The table lists 12 crystals that contain manganese with their volume per atom, formation energy and net spin moment per atom outside the frozen 4f shells. Every value comes from my PBE calculations in VASP.

<table>
<tr><th>crystal</th><th>structure</th><th>volume per atom (Å³)</th><th>formation energy (eV/atom)</th><th>net moment per atom, without frozen 4f (μB)</th></tr>
<tr><td>HoMnRh</td><td>Pnma</td><td>19.0</td><td>−0.449</td><td>0.00</td></tr>
<tr><td>Er2MnS4</td><td>P2_1</td><td>21.1</td><td>−1.893</td><td>0.00</td></tr>
<tr><td>HoEr2Mn11C4</td><td>Cmmm</td><td>12.2</td><td>−0.074</td><td>0.00</td></tr>
<tr><td>SmMnC4</td><td>Pbam</td><td>9.5</td><td>0.515</td><td>0.00</td></tr>
<tr><td>PrMn2C2</td><td>Fddd</td><td>12.2</td><td>−0.176</td><td>0.14</td></tr>
<tr><td>Er6MnSi2S14</td><td>P3</td><td>20.4</td><td>−1.873</td><td>0.22</td></tr>
<tr><td>TmMnAl3</td><td>Pnma</td><td>18.0</td><td>−0.317</td><td>0.35</td></tr>
<tr><td>Sm2MnPd2Sb4</td><td>I4/mmm</td><td>23.3</td><td>−0.673</td><td>0.39</td></tr>
<tr><td>Ba2SmMnS5</td><td>Cmc2_1</td><td>27.1</td><td>−1.952</td><td>0.44</td></tr>
<tr><td>Ho2Mn15In2</td><td>R-3m</td><td>14.2</td><td>0.124</td><td>0.51</td></tr>
<tr><td>PrMn5Sn</td><td>Pnma</td><td>16.5</td><td>0.040</td><td>0.51</td></tr>
<tr><td>DyMn2Ge</td><td>Pnma</td><td>17.6</td><td>−0.178</td><td>1.39</td></tr>
</table>

Volume per atom and net spin moment per atom outside the frozen 4f shells don't seem to be connected here in any obvious way. Split by whether they contain carbon, the crystals give mean net spin moments per atom outside the frozen 4f shells of 0.05 μB (those 3) and 0.42 μB (the rest).